Listed here are 19 crystals that contain cadmium with their band gaps. These are calculated values, obtained with TPSS in VASP, not measurements. The crystal structures were relaxed beforehand with PBE, a different method from the one used for the values here. Unlike the other columns, the mean atomic mass was not calculated but simply taken from the formula.

| crystal | structure | mean atomic mass (u) | band gap (eV) |
|---|---|---|---|
| ZrTa2CdO8 | Cm | 58 | 3.423 |
| CsCdBr3 | P6_3/mmc | 97 | 3.192 |
| MgCd2MoO6 | I4/m | 44 | 1.897 |
| Mg2Cd3TeSe4 | Cm | 83 | 1.259 |
| CdPbTe2 | P3m1 | 144 | 1.008 |
| Zn3CdTe4 | R3m | 102 | 0.956 |
| MgZn2CdO4 | P-42m | 41 | 0.843 |
| Zn2Cd3TeSe4 | Cm | 91 | 0.783 |
| Cd4SiSnO8 | P2/m | 52 | 0.621 |
| Cd3Te2Se | P3m1 | 112 | 0.453 |
| CdPbI4 | P4/mmm | 138 | 0.250 |
| CdPbH4 | P4/mmm | 54 | 0.000 |
| Mn2CdFe4Pb | R-3m | 82 | 0.000 |
| Cd2Bi | cubic Laves | 145 | 0.000 |
| MgZn2Cd2Te5 | C2/m | 102 | 0.000 |
| AlCdCoRu | P4mm | 75 | 0.000 |
| In3Cd2Ag3 | P-6m2 | 112 | 0.000 |
| CdHgTeSe | R3m | 130 | 0.000 |
| Mn2CdFe4Sn | R-3m | 71 | 0.000 |

The band gap does not follow the mean atomic mass in any clear way across the crystals listed.